For 15 crystals that contain tin, the mean nearest-neighbour distance and formation energy were calculated with PBEsol. The program used was VASP. The table below shows the results. Unlike the other columns, the mean atomic mass is fixed by the formula and needs no calculation.

```
crystal       structure  mean nearest-neighbour distance (Å)  formation energy (eV/atom)  mean atomic mass (u)
Sr2HfSnO6          P4/m                               2.1683                     -2.9276                 56.84
BaTi2SnO6          Amm2                               1.9914                     -2.7928                 44.78
Sr3Nb2SnO9        P-3m1                               2.1751                     -2.7098                 47.42
Nb2SnO6              R3                               1.9529                     -2.4637                 44.50
BaSnSO2          P4/mmm                               2.3674                     -1.6888                 64.02
Li2Sn2O5           Ccc2                               1.9365                     -1.6806                 36.81
Cd4SiSnO8         F-43m                               1.9465                     -1.5220                 51.74
BaSnTeS            Pmm2                               2.8945                     -0.9916                103.92
MgSnN2            I-42d                               2.0799                     -0.4617                 42.76
GeSnS4           P222_1                               2.2870                     -0.3267                 53.26
In2CdSnAs2P2       Fmm2                               2.5634                     -0.1371                 84.07
CoAgAu2Sn4         P2/m                               2.6513                     -0.1268                129.45
Si3SnSe8           Pmmm                               2.4590                     -0.0912                 69.56
Si6GeSn           P-42m                               2.4017                      0.0727                 44.98
Sn3Bi2            Pn-3m                               3.1191                      0.2266                154.82
```

Crystals with a higher mean atomic mass mostly have a larger mean nearest-neighbour distance as well. This is a tendency, not a strict rule. Sr2HfSnO6 and Si6GeSn do not follow this tendency. Sr2HfSnO6 has the higher mean atomic mass (56.84 u against 44.98 u), but its mean nearest-neighbour distance is smaller (2.1683 Å against 2.4017 Å). A further exception is Cd4SiSnO8 compared with MgSnN2. The mean atomic mass of Cd4SiSnO8 is higher (51.74 u versus 42.76 u), while its mean nearest-neighbour distance is smaller (1.9465 Å versus 2.0799 Å). Of all crystals in the table, Sn3Bi2 has the largest mean nearest-neighbour distance and Li2Sn2O5 the smallest.